# Calculated mean nearest-neighbour distance and surface energy for films with (10-10) faces

For this comparison I took 11 films with (10-10) faces and calculated their mean nearest-neighbour distance and surface energy with PET-MAD-S 1.6+D3(BJ), using UPET.

```
crystal                crystal structure    film  mean nearest-neighbour distance (Å)  surface energy (J/m²)
GaN(10-10)                      wurtzite   8.4 Å                               1.8704                   2.07
GaInN2(10-10)                       R-3m   4.5 Å                               1.9787                   1.96
InCuO2(10-10)                       R-3m   5.8 Å                               1.8609                   1.66
ZnS(10-10)                        P6_3mc  11.1 Å                               2.2394                   1.08
AlP(10-10)                      wurtzite  10.0 Å                               2.3109                   1.05
GaP(10-10)                      wurtzite  13.3 Å                               2.3156                   0.94
Ca2PbF6(10-10)                     P-3m1  13.7 Å                               2.3035                   0.83
Ga3As2P(10-10)                    P6_3mc  10.2 Å                               2.3713                   0.78
Li2ZrF6(10-10)                     P-31m  12.9 Å                               1.9531                   0.50
ZnBe3Cd2Te3Se3(10-10)               P31m   6.1 Å                               2.3156                   0.48
LiBr(10-10)                     wurtzite   7.2 Å                               2.4284                   0.28
```

Crystals with a larger mean nearest-neighbour distance mostly turn out to have a lower surface energy. The rule does not hold for AlP(10-10) compared with Li2ZrF6(10-10). Its mean nearest-neighbour distance is larger (2.3109 Å versus 1.9531 Å), but its surface energy is higher (1.05 J/m² versus 0.50 J/m²). LiBr(10-10) has the largest mean nearest-neighbour distance here (2.4284 Å), while InCuO2(10-10) sits at the other end with 1.8609 Å.